# Effective electron mass and band gap of crystals of 5 elements

For 7 crystals of 5 elements I calculated effective electron mass and band gap with LDA. The runs were done in SIESTA 5.4.2, and the results are in the table. The structures had been relaxed with r2SCAN beforehand. Note on the mass column: it is determined by the formula and involves no calculation.

```json
[
  {"crystal": "Al3InCu2Au2Te8 (C2)", "electron mass (mₑ)": 0.1, "band gap (eV)": 0.5, "mean atomic mass (u)": 109},
  {"crystal": "YSc2AlInN5 (Imm2)", "electron mass (mₑ)": 0.3, "band gap (eV)": 0.6, "mean atomic mass (u)": 39},
  {"crystal": "Y2ScAlInN5 (Imm2)", "electron mass (mₑ)": 0.3, "band gap (eV)": 0.7, "mean atomic mass (u)": 43},
  {"crystal": "Y2Sc2AlInN6 (P2/m)", "electron mass (mₑ)": 0.4, "band gap (eV)": 0.7, "mean atomic mass (u)": 41},
  {"crystal": "MgCdSi2As2P2 (C2)", "electron mass (mₑ)": 0.4, "band gap (eV)": 1.4, "mean atomic mass (u)": 51},
  {"crystal": "BaSrZrSnO6 (I-4)", "electron mass (mₑ)": 0.5, "band gap (eV)": 3.8, "mean atomic mass (u)": 53},
  {"crystal": "BaCaZrHfO6 (I-4)", "electron mass (mₑ)": 0.9, "band gap (eV)": 3.7, "mean atomic mass (u)": 54}
]
```

Of all entries, BaSrZrSnO6 has the largest band gap, at 3.8 eV. Al3InCu2Au2Te8 has the smallest, at 0.5 eV. Sorting by band gap roughly sorts by effective electron mass as well, with a larger band gap usually meaning a larger effective electron mass. The tendency breaks for BaSrZrSnO6 and BaCaZrHfO6. Although the band gap of BaSrZrSnO6 (3.8 eV) is larger than that of BaCaZrHfO6 (3.7 eV), the effective electron mass of BaSrZrSnO6 (0.5 mₑ) is smaller than that of BaCaZrHfO6 (0.9 mₑ). The 4 crystals that contain indium have a mean band gap of 0.6 eV, the rest a mean of 3.0 eV.